## Crystals of space group P4mm that contain oxygen and their calculated lattice parameter c, formation energy and refractive index

The table lists the lattice parameter c, formation energy and refractive index of 6 crystals of space group P4mm that contain oxygen. All values were calculated with PBE in Quantum ESPRESSO.

```json
[
  {"crystal": "TiGeO3", "c (Å)": 4.718, "formation energy (eV/atom)": -2.18, "long-wavelength refractive index": 2.39},
  {"crystal": "PbTiO3", "c (Å)": 4.754, "formation energy (eV/atom)": -2.31, "long-wavelength refractive index": 2.46},
  {"crystal": "HfPbO3", "c (Å)": 4.234, "formation energy (eV/atom)": -2.51, "long-wavelength refractive index": 2.43},
  {"crystal": "BaTiO3", "c (Å)": 4.219, "formation energy (eV/atom)": -3.10, "long-wavelength refractive index": 2.41},
  {"crystal": "CaTiO3", "c (Å)": 4.497, "formation energy (eV/atom)": -3.12, "long-wavelength refractive index": 2.18},
  {"crystal": "SrTiO3", "c (Å)": 3.976, "formation energy (eV/atom)": -3.15, "long-wavelength refractive index": 2.43}
]
```

At 2.46, the refractive index of PbTiO3 is the highest in the set. At 2.18, that of CaTiO3 is the lowest. The formation energy varies without a clear dependence on the refractive index. In the series CaTiO3 2.18, SrTiO3 2.43, BaTiO3 2.41, one element moves down a group while the rest stays fixed. The refractive index does not change in one direction along it.